For 13 crystals of three elements, the following table gives the Young's modulus and elastic constant C33 as calculated with SevenNet-0 in SevenNet 0.13.0.

```
crystal    structure  Young's modulus (GPa)  C33 (GPa)
Ti3CN2         P-3m1                  394.1      456.0
HfRu2Si2      I4/mmm                   43.3      294.4
TaCo2Ru       P4/mmm                  170.1      272.9
Zr2Hf2O       P4/mmm                  151.1      261.4
TaCo2Ir       P4/mmm                  168.1      249.8
TiW3C2      P6_3/mmc                   68.6      220.5
Zr2InC      P6_3/mmc                  110.3      175.1
BaCuO3      P6_3/mmc                   54.9      133.1
Zn5Co3Ru2      P-6m2                   53.1      116.1
Ga2AsP           R3m                   74.6      114.5
Cd5Te4Se         R3m                   27.7       54.5
BaLiBi         P-62m                   13.7       51.5
AlAuSe2          R3m                   20.7       19.9
```

As a rule of thumb, the Young's modulus tends to be higher where the elastic constant C33 is higher. There are exceptions. HfRu2Si2 goes against this: its elastic constant C33 is higher than that of Zr2InC (294.4 GPa against 175.1 GPa), yet its Young's modulus is lower (43.3 GPa against 110.3 GPa). The 3 crystals that contain carbon have a mean Young's modulus of 191.0 GPa. The others average 77.7 GPa. No crystal here goes above the Young's modulus of Ti3CN2, which is 394.1 GPa, or below that of BaLiBi, which is 13.7 GPa.